For this report I calculated the effective electron mass, mean nearest-neighbour distance and electronic permittivity of 17 crystals that contain rubidium with PBE, using Quantum ESPRESSO, and the results are collected in the table.

| crystal | electron mass (mₑ) | mean nearest-neighbour distance (Å) | electronic relative permittivity |
|---|---|---|---|
| RbKIBr (P4/mmm) | 0.37 | 3.5352 | 2.622 |
| Rb2Se (antifluorite) | 0.32 | 3.5145 | 3.337 |
| Rb8Se3S (Pm-3m) | 0.32 | 3.4525 | 3.302 |
| Rb4SeS (P4/mmm) | 0.33 | 3.4326 | 3.264 |
| Rb8SeS3 (Pm-3m) | 0.34 | 3.4121 | 3.224 |
| Rb2S (antifluorite) | 0.34 | 3.3783 | 3.187 |
| RbNaH2 (P4/mmm) | 0.49 | 2.7840 | 3.083 |
| CsRbSnCl6 (F-43m) | 0.62 | 2.7589 | 2.746 |
| CsRbPtCl6 (F-43m) | 0.94 | 2.6475 | 2.978 |
| CsRbCd2F6 (Fm-3m) | 0.42 | 2.4533 | 2.508 |
| RbKCa2F6 (Fm-3m) | 0.54 | 2.4323 | 2.074 |
| RbTlF4 (P4/mbm) | 0.58 | 2.3470 | 2.447 |
| CsRbKScH6 (F-43m) | 0.84 | 2.3262 | 3.116 |
| RbZnF3 (cubic perovskite) | 0.42 | 2.2658 | 2.487 |
| RbMgF3 (cubic perovskite) | 0.47 | 2.2358 | 2.187 |
| Rb2HfF6 (P-3m1) | 0.54 | 2.2324 | 2.100 |
| RbClO4 (F-43m) | 0.59 | 1.7746 | 2.051 |

There is a rough trend in the table. The crystals with a larger effective electron mass usually have a smaller mean nearest-neighbour distance. I noticed at least one case that does not fit. With 0.62 mₑ, the effective electron mass of CsRbSnCl6 is larger than the 0.42 mₑ of RbZnF3, but the mean nearest-neighbour distance of CsRbSnCl6 is larger, at 2.7589 Å against 2.2658 Å. Averaged over the 4 crystals that contain caesium, the effective electron mass is 0.70 mₑ. For the remaining crystals the average is 0.43 mₑ.